**Crystals of three elements: density of states near the Fermi level, net spin moment per atom and degree of spin polarisation near the Fermi level**

This table holds density of states near the Fermi level, net spin moment per atom and degree of spin polarisation near the Fermi level of 9 crystals of three elements. None of it is measured. I calculated everything with LDA in SIESTA. The structures were relaxed beforehand with PBE. Unlike the other columns, the mean atomic mass needs no calculation. The formula gives it.

| crystal | DOS within 0.2 eV of the Fermi level (states/eV per atom) | net moment per atom (μB) | mean atomic mass (u) | degree of spin polarisation (%) |
|---|---|---|---|---|
| MnCoB (Fmmm) | 0.967 | 0.660 | 41.56 | 15.3 |
| MgOsO3 (R-3) | 0.760 | 0.013 | 52.51 | 0.8 |
| FeCoNi (I4mm) | 1.192 | 1.602 | 57.82 | 67.9 |
| CoPdB (Fmmm) | 0.904 | 0.296 | 58.72 | 47.0 |
| NiCuRh (I4mm) | 1.440 | 0.383 | 75.05 | 29.6 |
| MnNi6Pt (P4/mmm) | 1.643 | 0.850 | 75.27 | 43.1 |
| Fe2PdIr (P4/mmm) | 1.155 | 1.459 | 102.58 | 4.0 |
| Fe2PdPt (I4/mmm) | 0.700 | 1.652 | 103.30 | 51.4 |
| CoCuPt2 (Pmmm) | 0.974 | 0.648 | 128.16 | 58.5 |

The density of states near the Fermi level does not track the net spin moment per atom here, as far as I can see. Averaged over the 3 crystals that contain nickel, the density of states near the Fermi level is 1.425 states/eV per atom. For the others it is 0.910 states/eV per atom.